### Calculated volume per atom, lattice parameter c and density in crystals of space group P4/mcc

Calculated volume per atom, lattice parameter c and density are given here for 6 crystals of space group P4/mcc. The method is PBEsol, and the program is SIESTA.

```
crystal  volume per atom (Å³)  c (Å)  density (g/cm³)
Nb4NiSi                  15.7  4.936             8.09
Nb4CoSi                  15.7  4.975             8.09
Nb4FeSi                  15.8  5.036             7.99
Nb4VSi                   16.5  5.101             7.54
Nb4WSi                   17.2  5.149             9.41
TaTe4                    29.4  6.812             7.81
```

Where the lattice parameter c is larger, the volume per atom is usually larger too.